A table of outward shift of the neighbours, maximum shift of a host atom, gap between filled and empty levels and defect formation energy for point defects in crystals that contain yttrium

Here we have 12 point defects in crystals that contain yttrium, and for each one the table lists the outward shift of the neighbours, maximum shift of a host atom, gap between filled and empty levels and defect formation energy, all calculated with r2SCAN in the unnamed code.

| crystal | crystal structure | defect | mean outward shift of neighbours (Å) | max. shift of a host atom (Å) | gap between filled and empty levels (eV) | defect formation energy (eV) |
|---|---|---|---|---|---|---|
| La5YO9 | Cm | La vacancy (site 1 of 5), cell of 44 atoms | 0.28 | 0.99 | 0.071 | 13.384 |
| Y2Zr2O7 | Fd-3m | Y vacancy, cell of 43 atoms | 0.22 | 0.34 | 0.000 | 15.186 |
| YNbO4 | P2/c | Y vacancy, cell of 23 atoms | 0.17 | 0.30 | 0.791 | 15.441 |
| YGaIn2N4 | Cm | Ga-on-Y antisite, cell of 32 atoms | −0.21 | 0.24 | 0.746 | 2.197 |
| BaY2O4 | spinel | Ba vacancy, cell of 27 atoms | 0.10 | 0.13 | 0.391 | 9.125 |
| LaLuY2O6 | P3m1 | La-on-Y antisite (4-fold site), cell of 30 atoms | 0.08 | 0.09 | 4.204 | 0.596 |
| Y2Sc2InN5 | C2/m | Y-on-Sc antisite, cell of 30 atoms | 0.07 | 0.08 | 1.109 | 0.478 |
| YScGaN3 | P3m1 | N vacancy (next to 3 Sc and 3 Y), cell of 23 atoms | 0.05 | 0.07 | 0.000 | 4.629 |
| Y2ScAlO6 | R3 | O vacancy (next to 1 Al, 1 Sc and 2 Y), cell of 39 atoms | 0.01 | 0.06 | 1.792 | 7.039 |
| YScInN3 | P3m1 | Y-on-In antisite, cell of 24 atoms | 0.02 | 0.04 | 1.352 | −3.836 |
| YRh3C | Pm-3m | Y vacancy, cell of 39 atoms | −0.01 | 0.04 | 0.000 | 4.829 |
| Y4Bi3Sb | Pm-3m | Bi-on-Sb antisite, cell of 32 atoms | 0.03 | 0.03 | 0.000 | 0.512 |

If we look down the outward shift of the neighbours column, the La vacancy in La5YO9 has the largest outward shift of the neighbours, 0.28 Å, while the Ga-on-Y antisite in YGaIn2N4 has the smallest outward shift of the neighbours, −0.21 Å. Most of the time, the crystal with the larger maximum shift of a host atom is also the one with the larger outward shift of the neighbours. Not every pair fits. With 0.24 Å, the Ga-on-Y antisite in YGaIn2N4 has a larger maximum shift of a host atom than the N vacancy in YScGaN3 (0.07 Å), and still its outward shift of the neighbours of −0.21 Å is smaller than that of the N vacancy in YScGaN3, 0.05 Å. On average, the 6 crystals that contain oxygen come to an outward shift of the neighbours of 0.14 Å, while the remaining crystals average −0.01 Å.

Every defect is neutral. Its energy is for atoms exchanged with the pure elements.